Calculated distance to the site's neighbours, density of states near the Fermi level and change in volume per atom of point defects in crystals that contain carbon

The table lists distance to the site's neighbours, density of states near the Fermi level and change in volume per atom for 15 point defects in crystals that contain carbon, calculated with r2SCAN in VASP.

| crystal | crystal structure | defect | mean distance to neighbours (Å) | DOS within 0.4 eV of the Fermi level (states/eV per atom) | change in volume (%) |
|---|---|---|---|---|---|
| Sc2C | CdI2 type | Hf-doped, cell of 27 atoms | 2.204 | 0.75 | −0.7 |
| Nb3W3C5 | Cm | 20% B | 2.217 | 0.37 | 1.1 |
| Ti3Ta3Al2C4 | P3m1 | 11.1% V | 2.007 | 0.36 | −0.9 |
| TiTa3Al2C2 | P3m1 | Ge-doped, cell of 32 atoms | 2.375 | 0.35 | 3.6 |
| Nb2AlC | P6_3/mmc | W-doped, cell of 32 atoms | 2.136 | 0.34 | −0.6 |
| Hf2SnC | P6_3/mmc | 25% N | 2.267 | 0.34 | −1.1 |
| HfNbCN | R3m | O-doped, cell of 28 atoms | 2.360 | 0.31 | 0.4 |
| TiTaNb2C4 | P2/m | 12.5% Hf | 2.254 | 0.31 | 0.7 |
| Ta3AlC2 | P6_3/mmc | 16.7% W | 2.185 | 0.29 | −0.8 |
| Re2C | P6_3/mmc | Mn-doped, cell of 24 atoms | 2.076 | 0.28 | −1.3 |
| Zr2HfCN2 | P3m1 | O-doped, cell of 24 atoms | 2.378 | 0.27 | 0.1 |
| AlMo3C2N2 | P-3m1 | 12.5% O | 2.184 | 0.24 | 0.4 |
| Zr2CN | P4/mmm | 8.33% Hf | 2.320 | 0.24 | −0.5 |
| Si3C | P-4m2 | 16.7% P, +1.2% biaxial strain in the (001) plane | 2.260 | 0.22 | −2.5 |
| Si2GeSnC2 | I-4m2 | Bi-doped, cell of 30 atoms | 2.287 | 0.14 | 1.4 |

Here the distance to the site's neighbours says little about the density of states near the Fermi level. The highest density of states near the Fermi level belongs to Hf-doped Sc2C (0.75 states/eV per atom), the lowest to Bi-doped Si2GeSnC2 (0.14 states/eV per atom). Hf-doped Sc2C and Nb3W3C5 with 20% B match in distance to the site's neighbours (2.204 Å against 2.217 Å) but not in density of states near the Fermi level (0.75 states/eV per atom against 0.37 states/eV per atom).